This table reports the band gap, electron affinity and ionisation energy of 9 films that contain oxygen, calculated with HSE06 using VASP 6.6.1. Before these calculations, the structures had been relaxed with r2SCAN.

```json
[
  {"crystal": "CuBiSeO(100)", "crystal structure": "P4/nmm", "film": "7.8 Å", "band gap (eV)": 1.2, "electron affinity (eV)": 3.517, "ionisation energy (eV)": 4.765},
  {"crystal": "ZnO(110)", "crystal structure": "rock salt", "film": "15.1 Å", "band gap (eV)": 1.7, "electron affinity (eV)": 4.502, "ionisation energy (eV)": 6.179},
  {"crystal": "ZnCdO2(010)", "crystal structure": "Cm", "film": "8.5 Å", "band gap (eV)": 2.1, "electron affinity (eV)": 4.585, "ionisation energy (eV)": 6.731},
  {"crystal": "Na3In2CoO6(010)", "crystal structure": "C2/m", "film": "4.7 Å", "band gap (eV)": 2.5, "electron affinity (eV)": 2.852, "ionisation energy (eV)": 5.383},
  {"crystal": "ThSO(100)", "crystal structure": "P4/nmm", "film": "9.8 Å", "band gap (eV)": 2.9, "electron affinity (eV)": 2.525, "ionisation energy (eV)": 5.444},
  {"crystal": "HfTiO4(010)", "crystal structure": "P2_12_12", "film": "5.1 Å", "band gap (eV)": 4.5, "electron affinity (eV)": 3.213, "ionisation energy (eV)": 7.750},
  {"crystal": "ThGeO4(001)", "crystal structure": "I4_1/a", "film": "11.5 Å", "band gap (eV)": 5.6, "electron affinity (eV)": 2.256, "ionisation energy (eV)": 7.851},
  {"crystal": "CaWO4(101)", "crystal structure": "I4_1/a", "film": "14.2 Å", "band gap (eV)": 5.7, "electron affinity (eV)": 1.491, "ionisation energy (eV)": 7.150},
  {"crystal": "ThSiO4(100)", "crystal structure": "I4_1/amd", "film": "10.7 Å", "band gap (eV)": 5.9, "electron affinity (eV)": 2.031, "ionisation energy (eV)": 7.934}
]
```

Moving to entries with a larger electron affinity, one usually finds that the band gap is smaller. Compared with CuBiSeO(100), ZnCdO2(010) has a larger electron affinity (4.585 eV vs. 3.517 eV) and still a larger band gap (2.1 eV vs. 1.2 eV), contrary to the trend. Averaged over the 3 entries that contain thorium, the band gap is 4.8 eV, whereas the remaining crystals average 3.0 eV. Among these crystals, ThSiO4(100) has the largest band gap, 5.9 eV, and CuBiSeO(100) the smallest band gap, 1.2 eV.